Below are effective hole mass, band gap and effective electron mass for 8 crystals that contain silver. Every value comes from PW91 calculations done in GPAW 26.7.0. Before these calculations, all crystal structures had been relaxed with PBE.

```
crystal,structure,hole mass (mₑ),band gap (eV),electron mass (mₑ)
AgHgAsS3,Cc,1.1,1.200,0.56
CuAg3Br4,P-43m,0.6,0.540,0.17
RbAgS,I4/mmm,1.4,1.725,0.48
Cu3AgBr4,P-43m,0.5,0.400,0.13
CuAgBr2,P3m1,0.5,0.386,0.14
RbAgSe,I4/mmm,1.1,1.493,0.42
LiAg3Br2Cl2,P4mm,0.6,0.830,0.26
Ag4SeS,Amm2,0.4,0.695,0.28
```

Of all entries, RbAgS comes out with the largest band gap (1.725 eV) and CuAgBr2 with the smallest band gap (0.386 eV). There is a general tendency for a larger band gap to come with a larger effective electron mass. An exception is RbAgS against AgHgAsS3. Its band gap is larger (1.725 eV against 1.200 eV), yet its effective electron mass is smaller (0.48 mₑ against 0.56 mₑ). The 3 crystals that contain copper have a mean band gap of 0.442 eV, against 1.189 eV for the rest.